### Point defects in crystals that contain lead: gap between filled and empty levels and maximum atomic spin moment

This table covers 6 point defects in crystals that contain lead. Its columns give the gap between filled and empty levels and maximum atomic spin moment. The numbers come from PBEsol calculations run in CP2K 2026.2. The structures used here were not relaxed with the same method. They were relaxed beforehand with r2SCAN.

```
crystal     crystal structure                                             defect  gap between filled and empty levels (eV)  max. spin moment of an atom (μB)
ZrTi2Pb3O9                 Pm                                            5.56% N                                     0.000                               0.7
PbSb2O6                 P-31m                          W-doped, cell of 54 atoms                                     0.000                               0.6
PbTe                rock salt                         Mn-doped, cell of 32 atoms                                     0.506                               4.8
PbSe                rock salt                  Pb interstitial, cell of 33 atoms                                     0.000                               0.0
PbTiO3                   P4mm                         Ru-doped, cell of 40 atoms                                     0.534                               1.8
CrPb2O5                  C2/m  Cr-on-Pb antisite (5-fold site), cell of 32 atoms                                     0.205                               3.0
```

Now compare the gap between filled and empty levels with the maximum atomic spin moment. Crystals with a larger gap between filled and empty levels mostly have a larger maximum atomic spin moment as well. This is a tendency, not a strict rule. The trend has exceptions, and Ru-doped PbTiO3 and Mn-doped PbTe are one example. Ru-doped PbTiO3 has a larger gap between filled and empty levels than Mn-doped PbTe (0.534 eV versus 0.506 eV). Still, the maximum atomic spin moment of Ru-doped PbTiO3 is smaller (1.8 μB versus 4.8 μB).